Formation energy and mean nearest-neighbour distance for a set of crystals that contain gallium

For each of 14 crystals that contain gallium, the table shows the formation energy and mean nearest-neighbour distance. These figures were computed with r2SCAN, using VASP.

```
crystal       structure  formation energy (eV/atom)  mean nearest-neighbour distance (Å)
GaCuSi2O6            R3                       -2.20                                 1.81
AlGaIn2O6            Cm                       -2.18                                 1.94
Ga2O3               R3m                       -2.03                                 1.95
YScGaN3            P3m1                       -1.39                                 2.25
AlGaOs4O8         F-43m                       -0.86                                 1.91
ZnGa2Se4            I-4                       -0.77                                 2.43
AlGa2As3         P6_3mc                       -0.50                                 2.45
AlGa2In2AsP4         Cm                       -0.47                                 2.41
Al4Ga3As6N          R3m                       -0.46                                 2.34
Ga5SbAsP3           R3m                       -0.40                                 2.40
Ga4SbAs3            R3m                       -0.37                                 2.47
Ga2In4Sb3As3         C2                       -0.30                                 2.59
BaGaSn4            P3m1                       -0.26                                 3.07
GaAg2             P-62m                       -0.01                                 2.75
```

The mean nearest-neighbour distance ranges from 1.81 Å for GaCuSi2O6 to 3.07 Å for BaGaSn4. The formation energy mostly follows the mean nearest-neighbour distance. A larger mean nearest-neighbour distance usually comes with a higher formation energy. Not every crystal fits. ZnGa2Se4 has the larger mean nearest-neighbour distance (2.43 Å, against 2.34 Å for Al4Ga3As6N) but the lower formation energy (-0.77 eV/atom, against -0.46 eV/atom). The tendency also fails for AlGa2As3 and Ga5SbAsP3. With 2.45 Å against 2.40 Å, AlGa2As3 has the larger mean nearest-neighbour distance, but its formation energy is lower: -0.50 eV/atom compared with -0.40 eV/atom for Ga5SbAsP3.